## Computed mean nearest-neighbour distance and elastic constant C11 for crystals that contain ruthenium

This table covers 8 crystals that contain ruthenium. For each crystal it gives the mean nearest-neighbour distance and elastic constant C11. The values come from calculations with MACE-MPA-0 in MACE.

```
crystal	mean nearest-neighbour distance (Å)	C11 (GPa)
Ru3W (Cu3Au type)	2.7423	508
IrRu5 (R32)	2.6715	719
NbAl2Ru3 (P4/mmm)	2.6491	389
NiPtRu2 (P4mm)	2.6326	443
Co2NiRu (R3m)	2.4982	416
Pd5Ru2Si2Ge2 (P3m1)	2.4910	231
LaYRu6B4 (P6/mmm)	2.3440	264
NbRuCN (P3m1)	2.0977	199
```

The elastic constant C11 and the mean nearest-neighbour distance tend to rise together. There may be exceptions. Not every pair follows the trend. For IrRu5, the elastic constant C11 is 719 GPa and the mean nearest-neighbour distance is 2.6715 Å. For Ru3W, they are 508 GPa and 2.7423 Å. So IrRu5 has the higher elastic constant C11 but the smaller mean nearest-neighbour distance. No crystal in the table has a mean nearest-neighbour distance above that of Ru3W, which is 2.7423 Å. No crystal has one below that of NbRuCN, which is 2.0977 Å.

Whether all of these crystals can be made is not answered by such calculations. Some of them have only been studied on paper.